Table of band gap and volume per atom for crystals of space group P-3m1 that contain oxygen

For 8 crystals of space group P-3m1 that contain oxygen, the band gap and volume per atom were calculated with PBE, using the unnamed plane-wave code, and are listed below.

| crystal | band gap (eV) | volume per atom (Å³) |
|---|---|---|
| Al2O3 | 4.76 | 10.9 |
| Be2H3O | 4.21 | 10.2 |
| Mg2CdO3 | 1.95 | 10.9 |
| CdPbO2 | 0.33 | 16.0 |
| Hf2SiO4 | 0.00 | 20.9 |
| Sr2TlO2 | 0.00 | 27.2 |
| K2PtO2 | 0.00 | 21.4 |
| Ba5HfO2 | 0.00 | 33.2 |

Ordering the crystals by volume per atom shows that the band gap is generally smaller where the volume per atom is larger. Al2O3 and Be2H3O depart from this tendency. The volume per atom of Al2O3 is larger (10.9 Å³ against 10.2 Å³), but its band gap is larger (4.76 eV against 4.21 eV).